Table of maximum shift of a host atom and maximum gap near the Fermi level for hydrogen interstitials

For each of the 9 hydrogen interstitials below, the maximum shift of a host atom and maximum gap near the Fermi level were calculated with PBE+D3(BJ), using GPAW.

| crystal | crystal structure | defect | max. shift of a host atom (Å) | max. gap near the Fermi level (eV) |
|---|---|---|---|---|
| W2Mo2Se3S5 | P3m1 | H interstitial, cell of 37 atoms | 0.055 | 0.217 |
| WSe2 | P6_3/mmc | H interstitial, +0.8% biaxial strain in the (0001) plane, cell of 25 atoms | 0.087 | 0.533 |
| MgPb3I8 | P2/m | H interstitial, cell of 25 atoms | 0.154 | 1.355 |
| Hf3SnS8 | P-3m1 | H interstitial, cell of 37 atoms | 0.214 | 0.683 |
| PbI2 | CdI2 type | H interstitial, −0.75% biaxial strain in the (0001) plane, cell of 28 atoms | 0.312 | 1.448 |
| GaIn3Se4 | P3m1 | H interstitial, cell of 33 atoms | 0.330 | 0.453 |
| Ga4TeSe2S | P3m1 | H interstitial, cell of 33 atoms | 0.392 | 0.228 |
| Ga8Se7S | P3m1 | H interstitial, cell of 49 atoms | 0.499 | 0.714 |
| Ga4Te2SeS | P3m1 | H interstitial, cell of 33 atoms | 0.726 | 0.456 |

In terms of maximum shift of a host atom, the H interstitial in Ga4Te2SeS comes top with 0.726 Å and the H interstitial in W2Mo2Se3S5 bottom with 0.055 Å. No clear trend links the maximum gap near the Fermi level to the maximum shift of a host atom among these crystals. Among the 4 crystals that contain gallium, the maximum shift of a host atom averages 0.487 Å. Among the remaining crystals it averages 0.164 Å.